Below are Debye temperature, Poisson's ratio and elastic constant C12 for 10 crystals of space group I4/mmm. The values come from MACE-MPA-0 calculations run in MACE 0.3.16. The formula alone gives the mean atomic mass. It is not an output of the calculations.

```
crystal   elastic Debye temperature (K)  mean atomic mass (u)  Poisson's ratio  C12 (GPa)
Pt3Re                            337.29                192.86           0.3203      238.6
CoPd8                            303.24                101.14           0.3373       77.8
HfV2Co2                          271.60                 79.65           0.3850      132.3
NbAl5Ir2                         441.08                 76.53           0.2476      106.8
Ti3Ru2                           461.44                 69.15           0.2977       93.6
HfAl3                            484.38                 64.86           0.1930      114.5
ZnCd4O5                          344.02                 59.50           0.3421       93.9
MnCo5Ni2                         506.46                 58.37           0.2697       76.5
Ti2GaCu                          366.67                 57.25           0.3127       70.2
BaO2                             345.92                 56.44           0.2979       60.3
```

Of all entries, Pt3Re shows the highest elastic constant C12 (238.6 GPa) and BaO2 the lowest (60.3 GPa). As a rule, where the elastic constant C12 is higher, the mean atomic mass is higher too. Against the trend, HfAl3 has a higher elastic constant C12 than CoPd8, 114.5 GPa against 77.8 GPa, and a mean atomic mass that is lower, 64.86 u against 101.14 u.